# Table of minimum direct gaps: crystals of two elements

The table collects calculated minimum direct gaps for 11 crystals of two elements. The method was AM05, and the program SIESTA. Before these calculations, the structures were relaxed with PBE. The mean atomic mass needs no calculation of this kind, since it follows from the formula alone.

| crystal | structure | mean atomic mass (u) | minimum direct gap (eV) |
|---|---|---|---|
| SiC | P6_3mc | 20 | 3.2 |
| Al2O3 | Ia-3 | 20 | 5.2 |
| Ga2O3 | Ia-3 | 37 | 2.3 |
| ZrO2 | I4_1/amd | 41 | 4.0 |
| Si2Ge | Cm | 43 | 0.5 |
| Ga2S3 | Cc | 47 | 1.6 |
| PtF4 | Fdd2 | 54 | 1.1 |
| In2O3 | Ia-3 | 56 | 0.9 |
| WO3 | P-42_1m | 58 | 1.1 |
| Ga3Fe | P4_2/mnm | 66 | 0.6 |
| CdTe | wurtzite | 120 | 0.7 |

The minimum direct gap ranges from 0.5 eV for Si2Ge to 5.2 eV for Al2O3. By and large, the minimum direct gap falls as the mean atomic mass rises in this table, so that a higher mean atomic mass usually means a smaller minimum direct gap. Not every pair fits, however. For WO3 and Si2Ge the mean atomic mass is 58 u and 43 u, and the minimum direct gap is 1.1 eV and 0.5 eV, so the higher mean atomic mass here goes with the larger minimum direct gap.